Listed below are the mean nearest-neighbour distance, lattice parameter c and band gap of 8 crystals of space group I-42d that contain sulfur, as calculated with r2SCAN in VASP 6.6.1.

| crystal | mean nearest-neighbour distance (Å) | c (Å) | band gap (eV) |
|---|---|---|---|
| Cd2SeS | 2.5779 | 12.010 | 1.25 |
| InAgS2 | 2.5000 | 11.333 | 0.81 |
| KGaS2 | 2.4994 | 8.417 | 3.15 |
| Mg2SeS | 2.4832 | 11.571 | 3.64 |
| ScAgS2 | 2.4787 | 11.625 | 2.02 |
| MgHgS2 | 2.4754 | 11.637 | 1.70 |
| ScCuS2 | 2.3554 | 11.341 | 1.30 |
| AgGaS2 | 2.3532 | 10.404 | 1.54 |

If you sort the crystals by mean nearest-neighbour distance, the lattice parameter c does not rise or fall in any clear pattern.